# Computed density, mean nearest-neighbour distance and isotopically pure lattice thermal conductivity at 300 K of crystals of three elements

For 6 crystals of three elements, the density, mean nearest-neighbour distance and isotopically pure lattice thermal conductivity at 300 K were obtained from PET-MAD-S 1.6 calculations carried out in UPET 0.3.1, and the results are compiled below. Unlike the other quantities, the mean atomic mass is fixed by the chemical formula and requires no calculation.

<table>
<tr><th>crystal</th><th>mean atomic mass (u)</th><th>density (g/cm³)</th><th>mean nearest-neighbour distance (Å)</th><th>lattice thermal conductivity at 300 K, single isotopes (W/(m K))</th></tr>
<tr><td>VFeSb (half-Heusler)</td><td>76.18</td><td>8.0</td><td>2.4900</td><td>18</td></tr>
<tr><td>Lu2Si2O7 (C2/m)</td><td>47.10</td><td>6.3</td><td>1.7301</td><td>8</td></tr>
<tr><td>Ga3AlN4 (P3m1)</td><td>36.52</td><td>5.4</td><td>1.9237</td><td>159</td></tr>
<tr><td>Ga3AlAs4 (Amm2)</td><td>66.98</td><td>4.9</td><td>2.4556</td><td>32</td></tr>
<tr><td>Ga5As3P2 (R3m)</td><td>63.53</td><td>4.9</td><td>2.3973</td><td>31</td></tr>
<tr><td>Al2SbP (P3m1)</td><td>51.67</td><td>3.5</td><td>2.4606</td><td>32</td></tr>
</table>

The largest mean nearest-neighbour distance is found for VFeSb (2.4900 Å), the smallest for Lu2Si2O7 (1.7301 Å). As a general tendency, crystals whose mean nearest-neighbour distance is larger also have a higher mean atomic mass. An exception is provided by Ga3AlN4 and Lu2Si2O7: Ga3AlN4 has the larger mean nearest-neighbour distance (1.9237 Å against 1.7301 Å), yet its mean atomic mass is lower (36.52 u against 47.10 u). Although the mean nearest-neighbour distances of VFeSb and Al2SbP are almost equal, at 2.4900 Å and 2.4606 Å, their mean atomic masses differ markedly, at 76.18 u and 51.67 u.